### Formation energy and elastic constant C44 of crystals that contain tungsten

For 12 crystals that contain tungsten we now have formation energy and elastic constant C44, calculated at the SevenNet-l3i5 level in SevenNet 0.13.0. They are all in the table.

```json
[
  {"crystal": "W3SnC (Pm-3m)", "formation energy (eV/atom)": 0.33, "C44 (GPa)": 41.36},
  {"crystal": "WMoC (I-4m2)", "formation energy (eV/atom)": -0.05, "C44 (GPa)": 63.18},
  {"crystal": "HfTaW4 (F-43m)", "formation energy (eV/atom)": -0.09, "C44 (GPa)": 75.79},
  {"crystal": "VWGe (I4mm)", "formation energy (eV/atom)": -0.12, "C44 (GPa)": 59.38},
  {"crystal": "Al8NiCuW2 (P4/mmm)", "formation energy (eV/atom)": -0.16, "C44 (GPa)": 58.91},
  {"crystal": "Nb3AlPtW3 (R3)", "formation energy (eV/atom)": -0.22, "C44 (GPa)": 85.14},
  {"crystal": "NbWC (R3m)", "formation energy (eV/atom)": -0.22, "C44 (GPa)": 62.27},
  {"crystal": "NbWC (P3m1)", "formation energy (eV/atom)": -0.25, "C44 (GPa)": 88.40},
  {"crystal": "TaW2N3 (P-3m1)", "formation energy (eV/atom)": -0.26, "C44 (GPa)": 42.27},
  {"crystal": "CoWSi4 (P4/mmm)", "formation energy (eV/atom)": -0.28, "C44 (GPa)": 94.56},
  {"crystal": "TiWGe (I4mm)", "formation energy (eV/atom)": -0.33, "C44 (GPa)": 81.26},
  {"crystal": "Cs2WCl6 (Fm-3m)", "formation energy (eV/atom)": -1.47, "C44 (GPa)": 4.48}
]
```

Sorting by formation energy leaves the elastic constant C44 column without any clear trend. Of all crystals in the table, W3SnC has the highest formation energy (0.33 eV/atom) and Cs2WCl6 the lowest formation energy (-1.47 eV/atom).